Data brief: distance to the site's neighbours and change in volume per atom of point defects in crystals that contain sulfur

Below are distance to the site's neighbours and change in volume per atom of 13 point defects in crystals that contain sulfur. None of the values is measured. They were computed in CP2K with optB88-vdW.

| crystal | crystal structure | defect | mean distance to neighbours (Å) | change in volume (%) |
|---|---|---|---|---|
| NbW2MoS8 | P-6m2 | 12.5% Sb | 3.0385 | 4.0 |
| ReMo3S8 | Imm2 | 6.25% Sb | 2.7881 | 3.0 |
| NbWSe3S | P3m1 | 16.7% Bi | 3.0431 | 2.5 |
| Se5S | P1 | 4% Sb | 2.6927 | 0.3 |
| TaWTeS3 | P3m1 | 16.7% Cl | 2.5539 | −0.3 |
| NbSnS4 | P-3m1 | Al-doped, cell of 24 atoms | 2.4346 | −3.8 |
| Pb2SeS | R-3m | Sb-doped, cell of 28 atoms | 3.1460 | 0.3 |
| Cd6Se5S | Cm | 20% Cl | 2.7985 | 2.7 |
| CdPbTeS | R3m | Al-doped, cell of 28 atoms | 2.9216 | 1.0 |
| PtS2 | CdI2 type | 2.78% Sb | 2.6611 | 0.1 |
| Mo4Se5S3 | Cm | 20% P | 2.4183 | −2.2 |
| ZrTiS4 | P-3m1 | 25% As, +1% biaxial strain in the (0001) plane | 2.7399 | 2.9 |
| ZrSnSe2S2 | P2/m | 25% P | 2.6404 | −1.2 |

No crystal here exceeds Sb-doped Pb2SeS in distance to the site's neighbours, at 3.1460 Å. None falls below Mo4Se5S3 with 20% P, at 2.4183 Å. The trend is positive. A larger distance to the site's neighbours usually comes with a larger change in volume per atom. Compare Sb-doped Pb2SeS with ReMo3S8 with 6.25% Sb. The distance to the site's neighbours of Sb-doped Pb2SeS is larger, at 3.1460 Å against 2.7881 Å. The change in volume per atom of Sb-doped Pb2SeS is smaller, at 0.3 % against 3.0 %. This breaks the trend.